### Crystals that contain iron: calculated formation energy and volume per atom

We calculate the formation energy and volume per atom of 16 crystals that contain iron with PBEsol in Quantum ESPRESSO, and the table below gives the results.

```
crystal            structure  formation energy (eV/atom)  volume per atom (Å³)
Ti4FeNiIr2              R-3m                     −0.6463                13.790
FeCN2                  P-6m2                      0.1383                 9.659
Mn3Zn12Fe              Im-3m                     −0.0207                12.829
Mn3FeRu12              Im-3m                      0.0917                12.839
NaFeAs                P4/nmm                     −0.2728                17.146
FePdB2                Pmc2_1                     −0.1799                 8.922
Sr2FeMoSe6             Fm-3m                     −0.7147                23.659
Fe2AsBr                P-6m2                      0.0973                16.577
FeCo7                  P-6m2                      0.0222                10.467
NbFe6Ge6              P6/mmm                     −0.2381                12.790
FeCoNi                  Imm2                      0.0097                10.678
InFe2Sb                P-6m2                      0.0454                17.366
MnFeCo6Si8                R3                     −0.6505                10.666
CaFeH3      cubic perovskite                     −0.4039                 8.289
Fe2Co4GePb            P4/mmm                      0.0823                12.259
Fe2B                  I4/mcm                     −0.3763                 8.642
```

The volume per atom is largest for Sr2FeMoSe6, at 23.659 Å³, and smallest for CaFeH3, at 8.289 Å³. No clear tendency connects formation energy and volume per atom in the table.